Listed here are 12 crystals that contain platinum together with their shortest interatomic distance and c/a ratio, which were obtained from PBEsol calculations in the unnamed plane-wave code. Mean atomic masses were obtained from the formulas and are not outputs of the calculations.

```
crystal     structure  shortest distance (Å)   c/a  mean atomic mass (u)
LaPt3Si          P4mm                   2.31  1.33                150.45
ZrPt3        P6_3/mmc                   2.77  1.63                169.12
PtSe2    2H-MoS2 type                   2.54  3.06                117.67
PtS          P4_2/mmc                   2.31  1.75                113.57
PtTe2           P-3m1                   2.67  1.24                150.09
TiPt3        P6_3/mmc                   2.75  1.63                158.28
AlPt3          P4/mbm                   2.55  1.44                153.06
CoPt           P4/mmm                   2.62  1.38                127.01
CoPtO2           R-3m                   1.89  6.30                 71.50
Al3Pt2          P-3m1                   2.50  1.23                 94.22
PtSe2       CdI2 type                   2.50  1.24                117.67
PtS2        CdI2 type                   2.37  1.23                 86.40
```

Crystals with a higher mean atomic mass tend to have a larger shortest interatomic distance as well. An exception is LaPt3Si: its mean atomic mass (150.45 u) is higher than that of PtSe2 (2H-MoS2 type) (117.67 u), yet its shortest interatomic distance, 2.31 Å, is smaller than that of PtSe2 (2H-MoS2 type) (2.54 Å).

AlPt3 and PtTe2 provide a further exception: with 153.06 u, the mean atomic mass of AlPt3 is higher than the 150.09 u of PtTe2, while the shortest interatomic distance of AlPt3, at 2.55 Å, is smaller than that of PtTe2 (2.67 Å). The smallest shortest interatomic distance is found for CoPtO2 (1.89 Å), the largest shortest interatomic distance for ZrPt3 (2.77 Å).